For 13 crystals that contain magnesium, the density and mean nearest-neighbour distance were calculated with PET-OMat-S using UPET, and the results are collected in the table below. Note on the mean atomic mass: it follows from the composition and is not an output of the calculations.

| crystal | structure | density (g/cm³) | mean nearest-neighbour distance (Å) | mean atomic mass (u) |
|---|---|---|---|---|
| LiMgAs | half-Heusler | 2.95 | 2.6875 | 35 |
| Mg2ZnO3 | P3m1 | 3.65 | 1.9969 | 27 |
| MgCuF4 | Cmmm | 3.94 | 1.9600 | 27 |
| Mg4CuO5 | I4/mmm | 4.15 | 2.1103 | 24 |
| MgCd5S6 | P3m1 | 4.20 | 2.5429 | 65 |
| MgMnO2 | R-3m | 4.37 | 2.1730 | 28 |
| MgZnCd2Te4 | I-42m | 5.02 | 2.7508 | 103 |
| Mg3PbSe4 | Pm-3m | 5.21 | 2.8748 | 74 |
| Mg3Zn2Hg3Se8 | Cmm2 | 5.43 | 2.5587 | 90 |
| MgCo4NiO8 | F-43m | 5.51 | 1.9299 | 32 |
| Mg2ZnCdO4 | R-3m | 5.60 | 2.1773 | 36 |
| MgAlMo4 | C2/m | 7.41 | 2.6802 | 73 |
| Mg2Hg3Pt3 | Pm | 13.22 | 2.7683 | 154 |

Mg3PbSe4 tops the table for mean nearest-neighbour distance with 2.8748 Å, while MgCo4NiO8 comes last with 1.9299 Å. There is a broad tendency for a larger mean nearest-neighbour distance to go with a higher mean atomic mass. The tendency does not hold for Mg4CuO5 and MgCo4NiO8. The mean nearest-neighbour distance is 2.1103 Å for Mg4CuO5 and 1.9299 Å for MgCo4NiO8, while the mean atomic mass is 24 u and 32 u respectively, so the mean atomic mass of Mg4CuO5 is lower.